For 11 crystals of three elements, the Debye temperature, Young's modulus, formation energy and mean nearest-neighbour distance were calculated with r2SCAN, using the unnamed code, and the results are collected in the table.

\begin{tabular}{lrrrr}
\hline
crystal & elastic Debye temperature (K) & Young's modulus (GPa) & formation energy (eV/atom) & mean nearest-neighbour distance (Å) \\
\hline
WMoO6 (Amm2) & 453 & 155.47 & -2.1847 & 1.78 \\
PdPt3Se8 (R-3) & 222 & 81.79 & -0.2208 & 2.55 \\
GaInSe3 (P6\_3/mmc) & 223 & 57.44 & -0.5078 & 2.60 \\
W2Si3Ge (Amm2) & 588 & 453.30 & -0.1800 & 2.60 \\
VPdPt (Pmmn) & 371 & 262.52 & -0.4526 & 2.66 \\
Ga3InSb4 (Amm2) & 245 & 73.92 & -0.2166 & 2.68 \\
PdPtSn2 (P-3m1) & 232 & 107.47 & -0.5607 & 2.74 \\
HfZn3Ga3 (R-3m) & 326 & 129.73 & -0.1926 & 2.75 \\
TaNbBi2 (Imm2) & 218 & 115.16 & 0.4039 & 2.87 \\
InAg2Au (P-3m1) & 142 & 41.36 & 0.0077 & 2.89 \\
Y2Al5In (I4/mmm) & 466 & 154.63 & -0.4339 & 3.04 \\
\hline
\end{tabular}

The Young's modulus and the Debye temperature move mostly in the same direction: a higher Young's modulus usually goes with a higher Debye temperature. TaNbBi2 and Ga3InSb4 go against this tendency: TaNbBi2 has the higher Young's modulus (115.16 GPa against 73.92 GPa), yet its Debye temperature is lower, 218 K against 245 K.

Likewise, the Young's modulus of VPdPt is higher than that of Y2Al5In, with 262.52 GPa against 154.63 GPa, while the Debye temperature of VPdPt is lower, at 371 K against 466 K. The Debye temperature spans from 142 K for InAg2Au to 588 K for W2Si3Ge.